Crystals that contain sulfur: calculated minimum direct gap and mean nearest-neighbour distance

Listed below are 12 crystals that contain sulfur with their minimum direct gap and mean nearest-neighbour distance, all calculated with PBEsol+D3(BJ) in SIESTA 5.4.2.

| crystal | structure | minimum direct gap (eV) | mean nearest-neighbour distance (Å) |
|---|---|---|---|
| ZnH2SO5 | P-1 | 4.664 | 1.4042 |
| MgCdS2O8 | Amm2 | 4.544 | 1.6075 |
| CaCdS2O8 | Amm2 | 4.174 | 1.6308 |
| SiS2 | I-42d | 2.387 | 2.1488 |
| Li8S3O | Pm-3m | 2.996 | 2.2177 |
| Al2HgS4 | I-4 | 2.487 | 2.2969 |
| Zn5SeS4 | I-4m2 | 2.135 | 2.3289 |
| Ga2SeS | Cm | 1.153 | 2.3763 |
| CsCu3S2 | C2/m | 0.765 | 2.4360 |
| Mg6Cd2SeS7 | Cm | 2.436 | 2.4557 |
| BaBiS2F | P4/nmm | 0.768 | 2.6222 |
| Na2S | rutile | 1.990 | 2.6436 |

In general, a larger minimum direct gap goes with a smaller mean nearest-neighbour distance in this table. Na2S and CsCu3S2 run against this tendency: Na2S has the larger minimum direct gap of the two (1.990 eV against 0.765 eV), yet its mean nearest-neighbour distance is larger (2.6436 Å against 2.4360 Å).

Also against the trend: Al2HgS4 has a larger minimum direct gap than SiS2 (2.487 eV vs. 2.387 eV) but a larger mean nearest-neighbour distance (2.2969 Å vs. 2.1488 Å). Among all entries, ZnH2SO5 shows the largest minimum direct gap (4.664 eV) and CsCu3S2 the smallest (0.765 eV).